Below are 7 tungsten-doped crystals. For each, density of states near the Fermi level, substitution energy and distance to the site's neighbours were calculated with PBEsol, using GPAW.

| crystal | crystal structure | defect | DOS within 0.4 eV of the Fermi level (states/eV per atom) | substitution energy (eV) | mean distance to neighbours (Å) |
|---|---|---|---|---|---|
| TiAl4Ag2Mo | P4/mmm | W-doped, cell of 32 atoms | 0.65 | 0.78 | 2.675 |
| ZrMo2 | cubic Laves | W-doped, cell of 24 atoms | 0.61 | 0.01 | 2.669 |
| TiNbSi4 | F222 | W-doped, cell of 36 atoms | 0.29 | 0.80 | 2.667 |
| SrScB4C4 | P4/m | W-doped, cell of 40 atoms | 0.07 | 4.63 | 2.624 |
| Ti3V2Si3 | P6_3/mcm | W-doped, cell of 32 atoms | 0.69 | 0.59 | 2.560 |
| NbMoB4 | P6/mmm | W-doped, cell of 24 atoms | 0.41 | 1.89 | 2.403 |
| TaNbC2 | P-6m2 | W-doped, cell of 32 atoms | 0.40 | 1.15 | 2.116 |

Crystals with a higher substitution energy mostly have a lower density of states near the Fermi level. W-doped NbMoB4 does not follow this. Its substitution energy is higher than that of W-doped TiNbSi4, 1.89 eV against 0.80 eV. Yet its density of states near the Fermi level is higher: 0.41 states/eV per atom against 0.29 states/eV per atom. W-doped Ti3V2Si3 has the highest density of states near the Fermi level in the table, 0.69 states/eV per atom. The lowest density of states near the Fermi level belongs to W-doped SrScB4C4, with 0.07 states/eV per atom. Of the crystals in the table, 3 contain molybdenum. Mean density of states near the Fermi level of this group: 0.56 states/eV per atom. Mean density of states near the Fermi level of the others: 0.36 states/eV per atom. Conditions: neutral defects, with atoms exchanged with the pure elements.